### Calculated gap between filled and empty levels and defect formation energy of point defects in crystals that contain tin

For 8 point defects in crystals that contain tin, the gap between filled and empty levels and defect formation energy were calculated with PBEsol, using the unnamed plane-wave code, and the results are collected in the table.

| crystal | crystal structure | defect | gap between filled and empty levels (eV) | defect formation energy (eV) |
|---|---|---|---|---|
| Si6Ge3Sn | Imm2 | O interstitial, cell of 31 atoms | 0.07 | -2.972 |
| GeSn3O8 | P2/m | Sn-on-Ge antisite, cell of 48 atoms | 1.07 | -0.270 |
| HfSn3O8 | C222 | Hf interstitial, cell of 37 atoms | 0.50 | 0.350 |
| Zn3CdSn2O8 | Pm | O interstitial, cell of 29 atoms | 0.67 | 1.482 |
| GeSnSb2Te5 | Cm | Te vacancy (site 4 of 5), cell of 35 atoms | 0.00 | 1.562 |
| SnPb4Se5 | R-3m | Sn-on-Se antisite (site 2 of 3), cell of 30 atoms | 0.00 | 2.516 |
| PdSnS | Pca2_1 | Sn interstitial, cell of 25 atoms | 0.00 | 3.839 |
| Ba2TiSnO6 | Amm2 | Sn vacancy, cell of 39 atoms | 0.00 | 10.633 |

The 4 crystals that contain oxygen have a mean gap between filled and empty levels of 0.56 eV, the others one of 0.02 eV. The defect formation energy and the gap between filled and empty levels move mostly in opposite directions: a higher defect formation energy usually goes with a smaller gap between filled and empty levels. The O interstitial in Zn3CdSn2O8 and the O interstitial in Si6Ge3Sn go against this tendency: the O interstitial in Zn3CdSn2O8 has the higher defect formation energy (1.482 eV against -2.972 eV), yet its gap between filled and empty levels is larger, 0.67 eV against 0.07 eV.